# Results for crystals that contain germanium: minimum direct gaps

Below you will find minimum direct gaps of 10 crystals that contain germanium. The numbers come from AM05 calculations run in SIESTA 5.4.2. All structures used here come from an earlier relaxation with r2SCAN. The average atomic mass needs no calculation of this kind, since the formula fixes it.

```
crystal               minimum direct gap (eV)  mean atomic mass (u)
Ti2Pt2SiGe (R3m)                          1.2                  97.8
SiGe2 (I4_1/amd)                          0.6                  57.8
HfGeO4 (Pmmn)                             1.1                  52.5
In2Ge3O6 (I4/mmm)                         1.0                  49.4
Mg2Ge (antifluorite)                      1.2                  40.4
Si2GePbO8 (P3m1)                          0.7                  38.7
Zr2SiGeO8 (I-4)                           4.1                  34.3
TiGeO4 (P2_1/c)                           1.4                  30.7
TiSiGeO6 (P2)                             4.3                  27.2
TiSi2GeO8 (P3m1)                          4.6                  25.4
```

Sorting by mean atomic mass mostly sorts by minimum direct gap in reverse: crystals with a higher mean atomic mass generally show a smaller minimum direct gap. The trend breaks for Ti2Pt2SiGe and Si2GePbO8. With 97.8 u against 38.7 u, the mean atomic mass of Ti2Pt2SiGe is higher, while its minimum direct gap of 1.2 eV is larger than the 0.7 eV of Si2GePbO8.

Calculations like these do not tell us whether every one of these crystals can actually be made, and some exist only on paper.